## Crystals that contain silicon: calculated density and mean nearest-neighbour distance

Calculations with PBEsol in GPAW have given us the density and mean nearest-neighbour distance of 9 crystals that contain silicon, which are set out in the table below. The mean atomic mass in the table is not a result of the calculations but follows directly from the formula.

```
crystal      structure  density (g/cm³)  mean atomic mass (u)  mean nearest-neighbour distance (Å)
BeSiAs2            R3m             4.11                    47                               2.2663
Si11Sn           P-4m2             2.80                    36                               2.3800
Au3Si            Fm-3m            15.12                   155                               2.8052
Pd3PtRu2Si3       Amm2            10.57                    89                               2.4112
Si7C              C2/m             2.33                    26                               2.1464
Si3C2               Cm             3.07                    22                               1.8169
CoPtSiGe        Pmn2_1            10.61                    89                               2.3488
ZrSi2GeO8         Imm2             5.04                    29                               1.8127
ZnCdSi2O6           R3             5.60                    33                               1.8464
```

As the mean nearest-neighbour distance becomes larger, the mean atomic mass generally becomes higher as well, though a few crystals may depart from this pattern. This tendency does not hold everywhere. Si11Sn has a larger mean nearest-neighbour distance than BeSiAs2 (2.3800 Å against 2.2663 Å), yet its mean atomic mass of 36 u is lower than the 47 u of BeSiAs2. Of all the entries, Au3Si shows the largest mean nearest-neighbour distance, namely 2.8052 Å, and ZrSi2GeO8 the smallest, namely 1.8127 Å.